This table gives calculated distance to the site's neighbours and change in volume per atom of 18 point defects in crystals that contain selenium. The calculations were done with PBEsol in the unnamed code.

| crystal | crystal structure | defect | mean distance to neighbours (Å) | change in volume (%) |
|---|---|---|---|---|
| Ag2HgSnSe2S2 | C2 | As-doped, cell of 32 atoms | 2.540 | 0.5 |
| CdSe | wurtzite | 4.17% Zn | 2.466 | -1.0 |
| SnPb5Se2S4 | Cm | Bi-doped, cell of 36 atoms | 2.885 | -0.1 |
| Pb3SeS2 | I4/mmm | P-doped, cell of 30 atoms | 2.894 | -0.8 |
| Sb3AsTe2Se3S | Cm | Ge-doped, cell of 30 atoms | 2.791 | -1.7 |
| Ti3Se4 | P6_3/m | Cl-doped, cell of 28 atoms | 2.531 | -0.5 |
| VGaSe4 | I-4 | 20% Cd | 2.625 | 0.7 |
| PbSe2 | I4/mcm | S-doped, cell of 24 atoms | 2.251 | -0.8 |
| GaCuSe2 | I-42d | 25% Cd | 2.620 | 6.7 |
| Zn5Cd2Se2S5 | R3m | 12.5% Sb | 2.594 | 0.7 |
| TiSe | NiAs type | I-doped, cell of 36 atoms | 2.724 | 1.4 |
| MgZn4Te2Se3 | Cm | 11.1% As | 2.391 | -0.2 |
| In5AgSe4S4 | P-42m | As-doped, cell of 28 atoms | 2.570 | -0.7 |
| Mg4CdTe4Se | R-3m | 6.25% Sb | 3.021 | 1.2 |
| BaScCuSe3 | Cmcm | Bi-doped, cell of 36 atoms | 2.606 | 1.2 |
| Ga2CuAgTe2Se2 | C2 | Sb-doped, cell of 40 atoms | 2.583 | -0.1 |
| Zn4CdTe4Se | Imm2 | Ag-doped, cell of 50 atoms | 2.659 | -0.6 |
| Cu3AsSe4 | I-42m | Sb-doped, cell of 32 atoms | 2.546 | 1.1 |

The largest change in volume per atom belongs to GaCuSe2 with 25% Cd with 6.7 %, the smallest change in volume per atom to Ge-doped Sb3AsTe2Se3S with -1.7 %. The table shows no clear relation between change in volume per atom and distance to the site's neighbours. Splitting the table by whether the crystals contain gallium gives a mean change in volume per atom of 2.4 % for those 3 and 0.0 % for the others.